## Results: volume per atom, elastic constant C44 and density of crystals of space group P4/mmm

This page collects the volume per atom, elastic constant C44 and density of 12 crystals of space group P4/mmm, as calculated with LDA in SIESTA 5.4.2. The mean atomic mass was worked out from the formula of each crystal, not from the calculations.

| crystal | mean atomic mass (u) | volume per atom (Å³) | C44 (GPa) | density (g/cm³) |
|---|---|---|---|---|
| ScBN2 | 20.95 | 8.92 | 119 | 3.9 |
| ScAlN2 | 24.99 | 9.71 | 212 | 4.3 |
| ScGaN2 | 35.67 | 10.26 | 157 | 5.8 |
| Mg2ZnCdO4 | 36.30 | 10.29 | 90 | 5.9 |
| BaSrH4 | 38.16 | 17.77 | 24 | 3.6 |
| AlCdS2F | 44.50 | 15.69 | 30 | 4.7 |
| AlSnS2F | 45.76 | 16.54 | 52 | 4.6 |
| ScInN2 | 46.95 | 11.73 | 133 | 6.6 |
| Sr2TiIrO6 | 51.13 | 11.65 | 88 | 7.3 |
| AlPbS2F | 63.46 | 17.00 | 57 | 6.2 |
| InAgO | 79.56 | 16.38 | 4 | 8.1 |
| TaNbGe2 | 104.78 | 17.35 | 28 | 10.0 |

Crystals with a higher elastic constant C44 mostly show a smaller volume per atom, with some exceptions. This does not hold for ScGaN2 and ScBN2. The elastic constant C44 of ScGaN2 is higher (157 GPa against 119 GPa), but its volume per atom of 10.26 Å³ is larger than the 8.92 Å³ of ScBN2. Taking only the 4 crystals that contain nitrogen, the mean elastic constant C44 is 155 GPa. For the others it is 47 GPa. Replacing one element by the one below it in its group gives the series ScBN2 119 GPa, ScAlN2 212 GPa, ScGaN2 157 GPa, ScInN2 133 GPa, and the elastic constant C44 follows no consistent direction. ScAlN2 has the highest elastic constant C44 in the table, at 212 GPa, while InAgO has the lowest elastic constant C44, at 4 GPa.